Density of states near the Fermi level and work function of sheets that contain tin

So what we're looking at is density of states near the Fermi level and work function for 6 sheets that contain tin, all calculated with PBEsol in GPAW 26.7.0. The structures weren't relaxed again. They had been relaxed with PBE+D3(BJ) before.

```
crystal,form,DOS within 0.2 eV of the Fermi level (states/eV per atom),work function (eV)
ZrSnSe4,2 layers,0.23,5.849
TiSnSe4,2 layers,0.23,5.776
TiSnSe2S2,2 layers,0.24,5.900
TaSnS4,2 layers,0.40,5.609
VSnS4,single layer,0.44,5.977
VSnSe4,single layer,0.51,5.384
```

Density of states near the Fermi level and work function don't seem to be connected in any clear way for these crystals. Among these crystals, VSnS4 has the largest work function, 5.977 eV, while VSnSe4 has the smallest, 5.384 eV.